Point defects in crystals that contain oxygen and their computed defect formation energy, gap between filled and empty levels and maximum shift of a host atom

The table below covers 9 point defects in crystals that contain oxygen. For each one it gives the defect formation energy, gap between filled and empty levels and maximum shift of a host atom as I computed them with PBEsol in VASP 6.6.1.

```
crystal,crystal structure,defect,defect formation energy (eV),gap between filled and empty levels (eV),max. shift of a host atom (Å)
MgZnO2,P4/mmm,"Mg-on-Zn antisite, −0.75% biaxial strain in the (001) plane, cell of 32 atoms",-2.9,1.8,0.03
Mg3ZnO4,Cmmm,"Mg-on-Zn antisite, −1% biaxial strain in the (001) plane, cell of 32 atoms",-2.9,3.6,0.03
SrTiO3,I4/mcm,"O vacancy (4-fold site), cell of 39 atoms",5.3,0.0,0.23
Mg6ZnCdO8,P4/mmm,"Mg vacancy (site 1 of 3), cell of 31 atoms",6.7,0.0,0.22
MgCr2O4,I4_1/amd,"Cr vacancy, cell of 27 atoms",4.0,0.0,0.26
Mg2ZnO3,P2/m,"Zn-on-Mg antisite (site 3 of 3), cell of 48 atoms",2.9,2.3,0.03
Zr3TiO8,I-42m,"Ti interstitial, cell of 25 atoms",0.9,0.5,0.24
Na2Zn2O3,P2_1/c,"Zn vacancy, cell of 27 atoms",4.8,0.0,0.55
AlInCu2O4,P-3m1,"Al-on-Cu antisite, cell of 32 atoms",-0.8,0.3,0.18
```

The gap between filled and empty levels and the maximum shift of a host atom run against each other fairly well: a larger gap between filled and empty levels mostly means a smaller maximum shift of a host atom, with some exceptions. I'd point to the Ti interstitial in Zr3TiO8 and the Mg vacancy in Mg6ZnCdO8 as one exception. The gap between filled and empty levels is 0.5 eV for the Ti interstitial in Zr3TiO8 and 0.0 eV for the Mg vacancy in Mg6ZnCdO8, while the maximum shift of a host atom is 0.24 Å for the Ti interstitial in Zr3TiO8 and 0.22 Å for the Mg vacancy in Mg6ZnCdO8, so the maximum shift of a host atom of the Ti interstitial in Zr3TiO8 is larger despite its larger gap between filled and empty levels. The 5 crystals that contain magnesium have a mean maximum shift of a host atom of 0.11 Å, the others one of 0.30 Å.